### Crystals that contain silver: effective hole mass, minimum direct gap and mean nearest-neighbour distance

We look at the effective hole mass, minimum direct gap and mean nearest-neighbour distance of 11 crystals that contain silver. The numbers are calculated, not measured. The method is r2SCAN, and the program is the unnamed code.

| crystal | structure | hole mass (mₑ) | minimum direct gap (eV) | mean nearest-neighbour distance (Å) |
|---|---|---|---|---|
| Ag2GeTeS2 | Imm2 | 0.2 | 0.4 | 2.39 |
| MgAg2SnSe4 | I-42m | 0.2 | 0.5 | 2.59 |
| ZnAg2SnS4 | Pmn2_1 | 0.4 | 0.8 | 2.40 |
| VAg3Te4 | P-43m | 0.5 | 0.8 | 2.65 |
| BaZrAg2Te4 | Cmm2 | 0.6 | 1.8 | 2.84 |
| CuAgBr2 | P3m1 | 0.8 | 0.7 | 2.50 |
| In2Ag2IBr2Cl | P4mm | 0.8 | 2.0 | 2.86 |
| GaAg2BS4 | I-4 | 0.8 | 2.3 | 2.14 |
| LiAl2AgS4 | I-4 | 1.6 | 3.5 | 2.32 |
| LiAgCl2 | Pmn2_1 | 2.1 | 2.9 | 2.41 |
| AgTcO4 | I4_1/a | 2.1 | 1.9 | 1.85 |

The 3 crystals that contain tellurium have a mean effective hole mass of 0.4 mₑ. The others have a mean of 1.1 mₑ. Crystals with a larger minimum direct gap mostly have a larger effective hole mass as well. This is a tendency, not a strict rule. One exception is BaZrAg2Te4 against CuAgBr2. BaZrAg2Te4 has the larger minimum direct gap (1.8 eV against 0.7 eV). Yet its effective hole mass is smaller: 0.6 mₑ against 0.8 mₑ.